Crystals of three elements: effective hole mass and minimum direct gap

For 12 crystals of three elements, the effective hole mass and minimum direct gap were calculated with TASK using VASP, and the results are given below. Before these calculations, the structures had been relaxed with r2SCAN+D3(BJ). The mean atomic mass was not a result of the calculations. It followed directly from the formula.

```
crystal          hole mass (mₑ)  minimum direct gap (eV)  mean atomic mass (u)
H3C3S (P2_1/c)            0.925                    1.975                  10.2
PTeI (P3m1)               0.434                    1.082                  95.2
Ga2SeS (Cm)               0.379                    2.881                  62.6
Al2SeS (Cm)               0.558                    3.608                  41.2
In2SeS (Cm)               0.408                    2.305                  85.2
ZrMo2O8 (C2/m)            2.472                    3.898                  37.4
H5C9Cl (P-1)              3.955                    1.477                   9.9
AsTeI (P3m1)              0.562                    1.433                 109.8
Al2GaTe3 (C2/m)           0.550                    2.401                  84.4
Si3GeO8 (I-42m)           2.664                    6.158                  23.7
ZrHfS4 (P-3m1)            0.885                    2.257                  66.3
H4C8N (P-1)               3.266                    1.817                   8.8
```

At 3.955 mₑ, H5C9Cl showed the largest effective hole mass of the table. Ga2SeS showed the smallest effective hole mass, at 0.379 mₑ. A higher mean atomic mass generally went together with a smaller effective hole mass. AsTeI was an exception when compared with Ga2SeS. Its mean atomic mass was higher, 109.8 u against 62.6 u, and yet its effective hole mass was larger, 0.562 mₑ against 0.379 mₑ.